## Computed ionisation energy, electron affinity and minimum direct gap for a set of films with (001) faces

Here the ionisation energy, electron affinity and minimum direct gap of 8 films with (001) faces are shown. Each value was calculated in GPAW, with revPBE as the method. Before these calculations, the crystal structures had been relaxed with PBEsol.

```
crystal        crystal structure                     film  ionisation energy (eV)  electron affinity (eV)  minimum direct gap (eV)
Sc3In2N5(001)                  –  11 Å, In at the surface                    3.83                     3.6                    0.369
Sc2Al3N5(001)                  –  10 Å, Sc at the surface                    2.28                     1.8                    0.474
SnTe(001)              rock salt                    6.3 Å                    3.73                     3.1                    0.622
PbS(001)               rock salt                   17.7 Å                    4.22                     3.2                    0.991
Si(001)                     C2/m         14.1 Å, H-capped                    4.73                     3.9                    0.995
Ga2O3(001)                  C2/m                   11.3 Å                    6.72                     5.5                    1.213
SiGeN2O(001)                P2_1                    4.8 Å                    6.23                     3.6                    2.940
YNbO4(001)                  P2/c                   13.1 Å                    7.06                     3.7                    3.576
```

A higher ionisation energy mostly goes with a larger minimum direct gap in this table, but not in every case. The trend does not hold everywhere. Compared with Sc2Al3N5(001), Sc3In2N5(001) has a higher ionisation energy (3.83 eV against 2.28 eV), but its minimum direct gap is smaller (0.369 eV against 0.474 eV). The table can be split into the 3 crystals that contain oxygen and the rest. The mean minimum direct gap is 2.576 eV for the first group and 0.690 eV for the second. The largest minimum direct gap in the table is found for YNbO4(001) (3.576 eV), and the smallest minimum direct gap for Sc3In2N5(001) (0.369 eV).